Results for crystals of space group P-4m2: band gap and density

The table lists the band gap and density of 9 crystals of space group P-4m2, calculated with PBE in Quantum ESPRESSO 7.5. Measured band gaps are usually larger than those from PBE.

| crystal | band gap (eV) | density (g/cm³) |
|---|---|---|
| MnFeNi3Pt3 | 0.0 | 13.67 |
| LuTaN2F2 | 2.4 | 9.68 |
| Nb2Co8CuMo | 0.0 | 9.14 |
| TaInN2F2 | 1.3 | 8.40 |
| Ba2Hf2N3F3 | 2.3 | 7.62 |
| La2MoSbSe2 | 0.0 | 6.80 |
| La2FeRuSi2 | 0.0 | 6.49 |
| Pb2TeSe | 0.4 | 5.76 |
| AlBP2 | 0.7 | 2.58 |

The 3 crystals that contain fluorine have a mean band gap of 2.0 eV, the others a mean of 0.2 eV. We find no clear link between the density and the band gap in this set.